Outward shift of the neighbours, defect formation energy and maximum shift of a host atom of tin vacancies in crystals that contain carbon

For 14 tin vacancies in crystals that contain carbon the outward shift of the neighbours, defect formation energy and maximum shift of a host atom were computed with PBEsol, using VASP 6.6.1, and the results are listed below.

| crystal | crystal structure | defect | mean outward shift of neighbours (Å) | defect formation energy (eV) | max. shift of a host atom (Å) |
|---|---|---|---|---|---|
| SnC | P6_3mc | Sn vacancy (site 1 of 2), cell of 31 atoms | 0.196 | 7.8 | 0.21 |
| SiSnC2 | P3m1 | Sn vacancy (site 2 of 2), cell of 31 atoms | 0.060 | 5.8 | 0.08 |
| Sc3SnC | Pm-3m | Sn vacancy, cell of 34 atoms | 0.027 | 4.9 | 0.04 |
| Zr2SnC | P6_3/mmc | Sn vacancy, cell of 31 atoms | -0.008 | 2.7 | 0.06 |
| Nb2SnC | P6_3/mmc | Sn vacancy, cell of 31 atoms | -0.009 | 1.9 | 0.07 |
| Si3SnC4 | P3m1 | Sn vacancy, cell of 31 atoms | -0.010 | 4.4 | 0.16 |
| Si4SnC5 | R3m | Sn vacancy, cell of 39 atoms | -0.037 | 4.3 | 0.16 |
| Si2GeSnC2 | P3m1 | Sn vacancy, cell of 23 atoms | 0.087 | 3.8 | 0.18 |
| Si5SnC6 | P3m1 | Sn vacancy, cell of 47 atoms | -0.062 | 4.0 | 0.17 |
| Hf2SnC | P6_3/mmc | Sn vacancy, cell of 31 atoms | -0.011 | 2.6 | 0.06 |
| SnGeSiC | P3m1 | Sn vacancy (site 2 of 3), cell of 35 atoms | -0.126 | -1.3 | 2.28 |
| Ge2Sn5C3 | P3m1 | Sn vacancy (site 5 of 5), cell of 29 atoms | -0.139 | -0.5 | 2.30 |
| Si3Ge2Sn2C3 | R3m | Sn vacancy (4-fold site), cell of 29 atoms | 0.163 | 5.5 | 0.45 |
| Si7Sn2C | Cm | Sn vacancy (site 2 of 2), cell of 29 atoms | -0.624 | 1.1 | 1.31 |

At the top end of the outward shift of the neighbours column sits the Sn vacancy in SnC with 0.196 Å. At the bottom end sits the Sn vacancy in Si7Sn2C with -0.624 Å. Crystals with a higher defect formation energy tend to have a larger outward shift of the neighbours as well, though this is a tendency rather than a strict rule. An example that does not fit is the Sn vacancy in Si5SnC6 against the Sn vacancy in Nb2SnC: 4.0 eV against 1.9 eV in defect formation energy, but -0.062 Å against -0.009 Å in outward shift of the neighbours, so the outward shift of the neighbours of the Sn vacancy in Si5SnC6 is smaller. For clarity, these are neutral defects, and the energies assume atoms are exchanged with the pure elements.